Selected crystals of three elements: calculated density, mean nearest-neighbour distance and band gap

The table lists the density, mean nearest-neighbour distance and band gap of 14 crystals of three elements, calculated with revPBE+D3(BJ) in Quantum ESPRESSO.

```json
[
  {"crystal": "Mg2CdAg (Heusler)", "density (g/cm³)": 6.14, "mean nearest-neighbour distance (Å)": 2.87, "band gap (eV)": 0.0},
  {"crystal": "LiAgO (half-Heusler)", "density (g/cm³)": 5.81, "mean nearest-neighbour distance (Å)": 2.30, "band gap (eV)": 0.0},
  {"crystal": "LaTlO3 (cubic perovskite)", "density (g/cm³)": 8.25, "mean nearest-neighbour distance (Å)": 2.32, "band gap (eV)": 0.0},
  {"crystal": "LaAlGe (I4_1md)", "density (g/cm³)": 5.86, "mean nearest-neighbour distance (Å)": 2.72, "band gap (eV)": 0.0},
  {"crystal": "GaInN2 (P3m1)", "density (g/cm³)": 6.56, "mean nearest-neighbour distance (Å)": 2.00, "band gap (eV)": 0.4},
  {"crystal": "LiAlBr4 (P-4m2)", "density (g/cm³)": 4.07, "mean nearest-neighbour distance (Å)": 2.48, "band gap (eV)": 0.8},
  {"crystal": "InAlN2 (R3m)", "density (g/cm³)": 5.50, "mean nearest-neighbour distance (Å)": 1.95, "band gap (eV)": 0.9},
  {"crystal": "B4PN3 (P-43m)", "density (g/cm³)": 3.38, "mean nearest-neighbour distance (Å)": 1.65, "band gap (eV)": 1.8},
  {"crystal": "LiAlCl4 (P-4m2)", "density (g/cm³)": 2.50, "mean nearest-neighbour distance (Å)": 2.32, "band gap (eV)": 1.9},
  {"crystal": "Ca4S3O (Pm-3m)", "density (g/cm³)": 2.78, "mean nearest-neighbour distance (Å)": 2.73, "band gap (eV)": 2.2},
  {"crystal": "Ca2SO (P4/mmm)", "density (g/cm³)": 2.89, "mean nearest-neighbour distance (Å)": 2.64, "band gap (eV)": 2.3},
  {"crystal": "K3Ca2Cl7 (I4/mmm)", "density (g/cm³)": 1.98, "mean nearest-neighbour distance (Å)": 2.82, "band gap (eV)": 5.1},
  {"crystal": "Rb3Ca2Cl7 (I4/mmm)", "density (g/cm³)": 2.48, "mean nearest-neighbour distance (Å)": 2.87, "band gap (eV)": 5.2},
  {"crystal": "NaLiCl2 (P4/mmm)", "density (g/cm³)": 2.20, "mean nearest-neighbour distance (Å)": 2.67, "band gap (eV)": 6.0}
]
```

The density is highest for LaTlO3 and lowest for K3Ca2Cl7, at 8.25 g/cm³ and 1.98 g/cm³ respectively. The table shows a broad inverse relation between density and band gap: a higher density usually accompanies a smaller band gap.

An exception is GaInN2: its density is higher than that of LiAgO (6.56 g/cm³ against 5.81 g/cm³), yet its band gap is larger (0.4 eV against 0.0 eV). LiAlCl4 (density 2.50 g/cm³) and Rb3Ca2Cl7 (density 2.48 g/cm³) are nearly equal in density but not in band gap, which is 1.9 eV for LiAlCl4 and 5.2 eV for Rb3Ca2Cl7.